## Calculated maximum atomic spin moment and maximum gap near the Fermi level of point defects in crystals that contain fluorine

The table lists maximum atomic spin moment and maximum gap near the Fermi level for 11 point defects in crystals that contain fluorine. All values were calculated with HSE06@PBE in GPAW 26.7.0. The calculations start from structures already relaxed with PBE.

\begin{tabular}{lrrrr}
\hline
crystal & crystal structure & defect & max. spin moment of an atom (μB) & max. gap near the Fermi level (eV) \\
\hline
RbAlF4 & P4/mbm & Cd-doped, cell of 24 atoms & 0.165 & 6.9 \\
BeF2 & P3\_121 & Be vacancy, cell of 26 atoms & 0.378 & 6.6 \\
SrCaF4 & P4/mmm & Bi-doped, cell of 24 atoms & 0.326 & 5.1 \\
NaYF4 & R-3m & 6.25\% O & 0.467 & 4.9 \\
CaF2 & Pnma & Bi-doped, cell of 24 atoms & 0.332 & 4.8 \\
Ca3PbF8 & Pm-3m & O-doped, cell of 24 atoms & 0.284 & 4.1 \\
CaClF & Pmmn & 25\% Se, +1.2\% biaxial strain in the (100) plane & 0.346 & 4.0 \\
BaSrCl2F2 & Imma & S-doped, cell of 24 atoms & 0.436 & 3.8 \\
CaMgF4 & Cmmm & Sb-doped, cell of 24 atoms & 0.340 & 3.0 \\
KNaBr2F8 & I422 & Br interstitial, cell of 25 atoms & 0.304 & 2.2 \\
TlBiF4 & P2\_1 & F vacancy (site 2 of 4), cell of 23 atoms & 0.298 & 2.1 \\
\hline
\end{tabular}

Across these crystals, knowing the maximum atomic spin moment says little about the maximum gap near the Fermi level. NaYF4 with 6.25% O and Cd-doped RbAlF4 mark the two ends of the range in maximum atomic spin moment, with 0.467 μB and 0.165 μB.